## The band gap, estimated Vickers hardness and bulk modulus of crystals of two elements

The table below lists the band gap, estimated Vickers hardness and bulk modulus of 7 crystals of two elements, all calculated with optB88-vdW in VASP.

```
crystal    structure  band gap (eV)  estimated Vickers hardness (GPa)  bulk modulus (GPa)
BN          wurtzite          5.399                                58              374.79
SiC         wurtzite          2.447                                28              211.68
SiGe        wurtzite          0.419                                 8               73.52
InP      zinc blende          0.319                                 5               59.89
InP         wurtzite          0.369                                 5               60.09
GaSb     zinc blende          0.000                                 4               45.39
InSb     zinc blende          0.000                                 3               37.71
```

At 58 GPa, the estimated Vickers hardness of BN is highest among these crystals, and at 3 GPa, that of InSb is lowest. On the whole, the bulk modulus follows the estimated Vickers hardness, with crystals of higher estimated Vickers hardness mostly showing a higher bulk modulus. For the 3 crystals that have the zinc-blende structure, the estimated Vickers hardness averages 4 GPa. The remaining entries average 25 GPa.